# Band gap, electron affinity and ionisation energy for a set of sheets that contain magnesium

Calculations with PBE+D3(BJ) in Quantum ESPRESSO 7.5 gave the band gap, electron affinity and ionisation energy of 9 sheets that contain magnesium, which are listed in the table.

| crystal | form | band gap (eV) | electron affinity (eV) | ionisation energy (eV) |
|---|---|---|---|---|
| MgH2O2 | 2 layers | 3.332 | 1.151 | 4.48 |
| Mg2BrCl3 | 2 layers | 5.453 | 2.383 | 7.84 |
| Mg2Br3Cl | single layer | 4.920 | 2.391 | 7.31 |
| MgI2 | turned 180°, I over I | 3.517 | 2.801 | 6.32 |
| MgSn2O3 | 2 layers | 1.465 | 3.108 | 4.57 |
| MgAl2H8 | 2 layers | 4.548 | 3.219 | 7.77 |
| Mg2SnBr6 | 2 layers | 2.784 | 3.443 | 6.23 |
| MgZnCl4 | 3 layers | 4.374 | 3.551 | 7.92 |
| MgIn2Se4 | 2 layers | 0.590 | 4.717 | 5.31 |

In most pairs of crystals, the one with the higher ionisation energy also had the larger band gap. Not every pair followed it. MgZnCl4 had a higher ionisation energy than Mg2Br3Cl (7.92 eV against 7.31 eV), but a band gap of 4.374 eV, which was smaller than the 4.920 eV of Mg2Br3Cl.